### Computed outward shift of the neighbours, maximum shift of a host atom and defect formation energy for point defects in crystals that contain gold

Listed below are the outward shift of the neighbours, maximum shift of a host atom and defect formation energy of 9 point defects in crystals that contain gold. All values are calculated, with SevenNet-0 as the method and SevenNet as the program.

\begin{tabular}{lrrrrr}
\hline
crystal & crystal structure & defect & mean outward shift of neighbours (Å) & max. shift of a host atom (Å) & defect formation energy (eV) \\
\hline
CaAl9CoAu & P-6m2 & Co-on-Al antisite (10-fold site), cell of 24 atoms & -0.17 & 0.426 & -0.36 \\
Na6CuAuO4 & Cmmm & Na vacancy (site 2 of 4), cell of 47 atoms & 0.16 & 0.451 & 2.06 \\
Sr2AgAuP2 & P-6m2 & P-on-Au antisite, cell of 24 atoms & 0.04 & 0.144 & 0.80 \\
Au2O & Pn-3m & O vacancy, cell of 23 atoms & -0.34 & 0.336 & 0.48 \\
AuPdSn8 & C222 & Sn vacancy (site 1 of 2), cell of 29 atoms & 0.12 & 0.326 & 0.34 \\
NaAuF4 & I4/mcm & F vacancy, cell of 23 atoms & 0.15 & 0.239 & 2.29 \\
Li2AlAuAs2 & R3m & Li vacancy (4-fold site), cell of 23 atoms & -0.18 & 0.183 & 0.91 \\
Al4CuAu & I422 & Al-on-Cu antisite, cell of 24 atoms & 0.10 & 0.172 & 0.61 \\
Al5Ga3Au4 & P-43m & Ga-on-Au antisite, cell of 24 atoms & 0.04 & 0.119 & 1.08 \\
\hline
\end{tabular}

Within this set of crystals, the maximum shift of a host atom gives no reliable indication of the defect formation energy.

All defects considered are neutral. Their energies are given for atoms exchanged with the pure elements.